**Calculated distance to the site's neighbours and change in volume per atom of point defects in crystals that contain phosphorus**

This entry gives the calculated distance to the site's neighbours and change in volume per atom for 10 point defects in crystals that contain phosphorus, obtained with r2SCAN in GPAW.

```
crystal,crystal structure,defect,mean distance to neighbours (Å),change in volume (%)
B2PN,P-4m2,12.5% Si,1.952,6.870
CdP2,I4_122,"S-doped, cell of 24 atoms",2.191,1.302
In4PN3,Pmm2,25% Hg,2.337,3.276
NbP,I4_1md,"W-doped, cell of 36 atoms",2.508,-0.577
Al2Ga4P3N3,P3m1,"S-doped, cell of 36 atoms",2.364,0.515
Ga3SbP2,P3m1,16.7% Te,2.670,0.731
LiFeP,P4/nmm,12.5% Cu,2.710,-2.238
TaNb2P3,Fdd2,25% Zr,2.601,1.499
TaNbP2,C2,16.7% Ti,2.522,-0.231
BP,zinc blende,"Zn-doped, cell of 54 atoms",2.174,2.146
```

No crystal here exceeds LiFeP with 12.5% Cu in distance to the site's neighbours (2.710 Å), and none falls below B2PN with 12.5% Si (1.952 Å). A larger distance to the site's neighbours generally goes along with a smaller change in volume per atom in this table, although the trend is not strict.

Against the trend, the change in volume per atom of Ga3SbP2 with 16.7% Te is larger than that of W-doped NbP, 0.731 % against −0.577 %, although its distance to the site's neighbours is larger, 2.670 Å against 2.508 Å. The 3 crystals that contain nitrogen have a mean distance to the site's neighbours of 2.218 Å, the others a mean of 2.482 Å.